# Band gap and effective electron mass in a set of crystals that contain titanium

This table gives calculated values of the band gap and effective electron mass for 13 crystals that contain titanium, with every calculation done in VASP at the LDA level.

| crystal | structure | band gap (eV) | electron mass (mₑ) |
|---|---|---|---|
| Zr2HfTiO8 | P1 | 2.832 | 2.3 |
| Hf2TiSiO8 | I-4m2 | 3.777 | 1.6 |
| Ti3GeO8 | P312 | 3.497 | 1.4 |
| MgTiSnO5 | Cmc2_1 | 3.023 | 1.3 |
| Ti2SnPb3O9 | Cm | 2.192 | 1.2 |
| KTi2BiO6 | Pmm2 | 2.381 | 1.0 |
| ZrTiO4 | Pmmn | 2.201 | 0.9 |
| ZrTi2Pb3O9 | P4/mmm | 1.510 | 0.7 |
| SrTi2PbO6 | P4/mmm | 1.865 | 0.6 |
| La2Ti3Ag2O10 | I4/mmm | 1.308 | 0.6 |
| Sr3ZrTi2O9 | P-3m1 | 2.165 | 0.6 |
| CaTiO3 | cubic perovskite | 1.823 | 0.5 |
| Mg2HfTiO6 | Fm-3m | 1.208 | 0.3 |

The effective electron mass ranges from 0.3 mₑ for Mg2HfTiO6, which has the smallest effective electron mass, up to 2.3 mₑ for Zr2HfTiO8, which has the largest effective electron mass. Crystals with a larger band gap tend to have a larger effective electron mass as well, although this is a general tendency and not a strict rule. Not all crystals fit this pattern, as the case of Ti3GeO8 and Zr2HfTiO8 shows: the band gap of Ti3GeO8 is larger (3.497 eV against 2.832 eV), while its effective electron mass is smaller (1.4 mₑ against 2.3 mₑ). This is not the only exception, as the values for SrTi2PbO6 and ZrTi2Pb3O9 show too: at 1.865 eV, the band gap of SrTi2PbO6 is larger than the 1.510 eV of ZrTi2Pb3O9, but the effective electron mass of SrTi2PbO6, 0.6 mₑ, is smaller than the 0.7 mₑ of ZrTi2Pb3O9. The 3 crystals that contain hafnium have a mean effective electron mass of 1.4 mₑ, compared with 0.9 mₑ for the rest.